Listed are 7 crystals of space group Fm-3m with their net spin moment per atom and degree of spin polarisation near the Fermi level, as calculated with TPSS in VASP. Before the calculations, each structure was relaxed with PBEsol. The mean atomic mass is derived from the formula rather than computed.

```
crystal,mean atomic mass (u),net moment per atom (μB),degree of spin polarisation (%)
Ba2TaRuO6,65,0.10,91.54
SrHfRu2O6,56,0.19,70.45
Cs2InCoF6,55,0.21,94.20
Cs2CoAgF6,55,0.33,69.95
SrRu2SnO6,50,0.37,8.82
Cs2CoCuF6,50,0.37,80.03
Cs2NaCoF6,46,0.40,100.00
```

In this set, the mean atomic mass does not follow the degree of spin polarisation near the Fermi level in any clear way. Of the crystals listed, Cs2NaCoF6 has the highest degree of spin polarisation near the Fermi level (100.00 %) and SrRu2SnO6 the lowest degree of spin polarisation near the Fermi level (8.82 %). Averaged over the 3 crystals that contain oxygen, the degree of spin polarisation near the Fermi level is 56.94 %. For the rest it is 86.05 %.